Volume per atom, density and band gap across crystals that contain aluminium

Calculations with LDA, run in VASP, supply the volume per atom, density and band gap of the 11 crystals that contain aluminium in the table. Band gaps calculated with LDA are usually smaller than measured ones. The calculations say nothing about whether each of these crystals can be made, and some remain purely on paper.

```
crystal,structure,volume per atom (Å³),density (g/cm³),band gap (eV)
AlNi2Ge,P4/mmm,11.6,7.7,0.0
AlCuAgPt,Pmmm,13.9,11.8,0.0
AlFe,CsCl type,11.2,6.1,0.0
Al2Pt,I4/mcm,15.8,8.7,0.0
NbAlWC,P-6m2,13.5,9.7,0.0
Al5Sb2As2P,R3m,24.4,3.8,0.3
InAlN2,R3m,12.6,5.6,1.0
Al2InP3,I-4m2,21.6,3.4,1.4
ScAlInN3,C2/m,10.6,6.0,2.1
AlN,zinc blende,10.3,3.3,3.2
ScAlO3,R3c,9.5,4.2,4.7
```

The density and the band gap mostly move in opposite directions in this table. Compare ScAlInN3 with Al5Sb2As2P: the density of ScAlInN3, 6.0 g/cm³, exceeds that of Al5Sb2As2P, 3.8 g/cm³, yet the band gap of ScAlInN3, 2.1 eV, is larger than the 0.3 eV of Al5Sb2As2P.